Density, density of states near the Fermi level and volume per atom of crystals that contain germanium

The density, density of states near the Fermi level and volume per atom in this table come from r2SCAN calculations in VASP and cover 7 crystals that contain germanium.

<table>
<tr><th>crystal</th><th>structure</th><th>density (g/cm³)</th><th>DOS within 0.2 eV of the Fermi level (states/eV per atom)</th><th>volume per atom (Å³)</th></tr>
<tr><td>GePb7</td><td>P-43m</td><td>8.04</td><td>0.2</td><td>39.309</td></tr>
<tr><td>Si3Ge3Sn4</td><td>Imm2</td><td>4.87</td><td>0.0</td><td>26.473</td></tr>
<tr><td>InAu4Ge</td><td>R3</td><td>14.04</td><td>0.3</td><td>19.224</td></tr>
<tr><td>CoPt3Ge4</td><td>Pm</td><td>12.54</td><td>0.3</td><td>15.475</td></tr>
<tr><td>Ti2SiGe3</td><td>C2</td><td>6.16</td><td>0.3</td><td>15.363</td></tr>
<tr><td>Ni4Si3Ge</td><td>Pm</td><td>6.64</td><td>0.3</td><td>12.247</td></tr>
<tr><td>Cr2GeC</td><td>P6_3/mmc</td><td>7.10</td><td>0.9</td><td>11.028</td></tr>
</table>

The largest volume per atom in the table belongs to GePb7 (39.309 Å³), the smallest to Cr2GeC (11.028 Å³). Sorting by density of states near the Fermi level puts the crystals roughly, but not exactly, in order of falling volume per atom. GePb7 does not fit the trend. Compared with Si3Ge3Sn4, its density of states near the Fermi level is higher (0.2 states/eV per atom against 0.0 states/eV per atom), while its volume per atom is larger (39.309 Å³ against 26.473 Å³).